### A table of films that contain rhodium with their mean nearest-neighbour distance and density of states near the Fermi level

Here we collect 7 films that contain rhodium together with their mean nearest-neighbour distance and density of states near the Fermi level. Every value was calculated with r2SCAN, using VASP 6.6.1.

```
crystal,crystal structure,film,mean nearest-neighbour distance (Å),DOS within 0.2 eV of the Fermi level (states/eV per atom)
RhB(10-10),NiAs type,5.8 Å,2.05,0.198
RhPb(10-10),P6/mmm,16.4 Å,2.75,0.490
RhO2(110),rutile,12.7 Å,1.94,0.698
RhW(100),Pmma,8.8 Å,2.61,0.799
NbRh(110),P4/mmm,6.0 Å,2.73,1.004
Zr2Rh(101),I4/mcm,4.2 Å,2.56,1.148
RhRu(001),C2/m,12.3 Å,2.61,1.310
```

We find no clear connection between the mean nearest-neighbour distance and the density of states near the Fermi level of these crystals. Although RhPb(10-10) and NbRh(110) are nearly equal in mean nearest-neighbour distance, at 2.75 Å and 2.73 Å, they differ clearly in density of states near the Fermi level, at 0.490 states/eV per atom and 1.004 states/eV per atom. Of all the crystals in the table, RhPb(10-10) has the largest mean nearest-neighbour distance, 2.75 Å, and RhO2(110) the smallest, 1.94 Å.